**Calculated density of states near the Fermi level, formation energy and degree of spin polarisation near the Fermi level of crystals that contain nickel**

For 11 crystals that contain nickel I calculated the density of states near the Fermi level, formation energy and degree of spin polarisation near the Fermi level with PBEsol, running the calculations in SIESTA. The table lists the results.

<table>
<tr><th>crystal</th><th>structure</th><th>DOS within 0.2 eV of the Fermi level (states/eV per atom)</th><th>formation energy (eV/atom)</th><th>degree of spin polarisation (%)</th></tr>
<tr><td>InCo2Ni</td><td>I4/mmm</td><td>1.349</td><td>0.20</td><td>73.8</td></tr>
<tr><td>NiPd</td><td>P4/mmm</td><td>1.632</td><td>0.05</td><td>77.3</td></tr>
<tr><td>Fe2CoNi</td><td>P4/mmm</td><td>1.163</td><td>0.02</td><td>74.7</td></tr>
<tr><td>Fe2Ni2Pt3Rh</td><td>Cmmm</td><td>0.751</td><td>-0.16</td><td>26.8</td></tr>
<tr><td>NiPt</td><td>P-3m1</td><td>1.879</td><td>0.06</td><td>73.6</td></tr>
<tr><td>FeCoNi</td><td>Amm2</td><td>0.877</td><td>0.03</td><td>58.8</td></tr>
<tr><td>CoNiO2</td><td>R-3m</td><td>0.611</td><td>-0.95</td><td>98.6</td></tr>
<tr><td>FeNi3B4</td><td>Cm</td><td>0.382</td><td>-0.36</td><td>20.3</td></tr>
<tr><td>CoNi2Cu2</td><td>I4/mmm</td><td>1.306</td><td>0.11</td><td>69.5</td></tr>
<tr><td>La2NiRuO6</td><td>P4/mmm</td><td>0.509</td><td>-2.36</td><td>4.2</td></tr>
<tr><td>Co8NiRu</td><td>P3m1</td><td>0.950</td><td>0.06</td><td>44.7</td></tr>
</table>

Of all the crystals here, InCo2Ni has the highest formation energy (0.20 eV/atom) and La2NiRuO6 the lowest formation energy (-2.36 eV/atom). Most crystals with a higher formation energy also come out with a higher density of states near the Fermi level. This does not hold for InCo2Ni and NiPt: InCo2Ni has the higher formation energy of the two, 0.20 eV/atom against 0.06 eV/atom, and still the lower density of states near the Fermi level, 1.349 states/eV per atom against 1.879 states/eV per atom. I see the same kind of exception for CoNi2Cu2 and NiPd. With 0.11 eV/atom, CoNi2Cu2 has a higher formation energy than NiPd with 0.05 eV/atom, but its density of states near the Fermi level of 1.306 states/eV per atom is lower than the 1.632 states/eV per atom of NiPd.